### Calculated density, Young's modulus and minimum direct gap of crystals of space group Cm

For 10 crystals of space group Cm, the density, Young's modulus and minimum direct gap were calculated with GFN1-xTB, using tblite, and are summarised in the table. Unlike the other values, the mean atomic mass was not calculated but taken from the formula.

| crystal | mean atomic mass (u) | density (g/cm³) | Young's modulus (GPa) | minimum direct gap (eV) |
|---|---|---|---|---|
| Si9Ge5 | 43.99 | 3.2 | 106.2 | 0.7 |
| B6AsP5 | 24.55 | 3.4 | 314.3 | 2.2 |
| B3AsN2 | 22.56 | 3.6 | 213.8 | 2.1 |
| Si6Ge5Sn | 54.20 | 3.8 | 91.0 | 0.2 |
| HfTiSi8C10 | 28.56 | 4.0 | 234.2 | 0.8 |
| Si4SnC5 | 29.11 | 4.2 | 302.4 | 2.0 |
| SiGe3 | 61.49 | 4.3 | 94.9 | 0.5 |
| Si5PbC6 | 34.97 | 4.8 | 290.8 | 1.9 |
| Si4PbC5 | 37.96 | 5.2 | 289.3 | 2.1 |
| WMoSe3S | 91.46 | 8.2 | 84.7 | 1.5 |

The Young's modulus and the mean atomic mass tend to move in opposite directions, a higher Young's modulus usually being accompanied by a lower mean atomic mass. One departure from this is found for Si4SnC5 compared with B3AsN2. The Young's modulus is higher for Si4SnC5 (302.4 GPa against 213.8 GPa), but the mean atomic mass is higher (29.11 u against 22.56 u). Of the crystals listed, B6AsP5 has the highest Young's modulus, at 314.3 GPa, and WMoSe3S the lowest, at 84.7 GPa.